**Films that contain fluorine: band gap, ionisation energy and electron affinity**

The band gap, ionisation energy and electron affinity shown below were computed for 7 films that contain fluorine using PBEsol in CP2K. All calculations start from crystal structures that were first relaxed with r2SCAN.

```
crystal          crystal structure    film  band gap (eV)  ionisation energy (eV)  electron affinity (eV)
CsKF2(110)                  P4/mmm   8.6 Å            4.5                    5.23                     0.7
BaCdSbF(100)                P4/nmm   4.6 Å            0.7                    3.53                     2.9
RbSrCO3F(11-20)              P-6m2  10.5 Å            3.6                    5.21                     1.6
BaCdAsF(100)                P4/nmm   8.8 Å            0.9                    3.49                     2.6
Ca2SF2(11-20)                P-3m1   9.7 Å            3.1                    4.65                     1.6
BaClF(100)                  P4/nmm   6.5 Å            4.6                    5.75                     1.1
SrF2(111)                 fluorite  16.6 Å            6.5                    7.81                     1.3
```

A larger band gap generally goes along with a smaller electron affinity in this set. An example of an exception is provided by SrF2(111) and CsKF2(110). The band gap is larger for SrF2(111) (6.5 eV) than for CsKF2(110) (4.5 eV), but the electron affinity is larger for SrF2(111), at 1.3 eV against 0.7 eV.

Averaged over the 3 crystals that contain barium, the electron affinity is 2.2 eV, while the remaining crystals average 1.3 eV. The electron affinity ranges from 0.7 eV for CsKF2(110) to 2.9 eV for BaCdSbF(100).